Crystals of space group P4/nmm that contain tin and their calculated lattice parameter a, shear modulus and bulk modulus

The table below lists the lattice parameter a, shear modulus and bulk modulus of 7 crystals of space group P4/nmm that contain tin, as calculated with MACE-MPA-0 in MACE 0.3.16.

```
crystal      a (Å)  shear modulus (GPa)  bulk modulus (GPa)
BaSrZrSnO6  5.9376                 83.5              141.97
BaSrHfSnO6  5.8925                 90.7              147.71
CoNiSn4     4.4087                 33.6               81.31
ZrSnTe      4.0874                 48.8               87.16
Cu2AuPdSn2  4.0185                 22.9               88.07
MgSnP       3.9074                 23.5               57.39
CuSnO2      3.8760                 20.4               57.61
```

Looking at the lattice parameter a column, BaSrZrSnO6 stands at the top with 5.9376 Å, whereas CuSnO2, at 3.8760 Å, has the smallest lattice parameter a of the table. The two properties tend to move together: where the shear modulus is higher, the lattice parameter a is usually larger too. One exception is BaSrHfSnO6 compared with BaSrZrSnO6. Although the shear modulus of BaSrHfSnO6 is higher, at 90.7 GPa against 83.5 GPa, its lattice parameter a of 5.8925 Å is smaller than the 5.9376 Å of BaSrZrSnO6. If the crystals that contain oxygen are taken separately, their 3 values of lattice parameter a average 5.2354 Å, whereas the others average 4.1055 Å. Calculations of this kind do not show whether all of these crystals can be made, and some of them exist only on paper.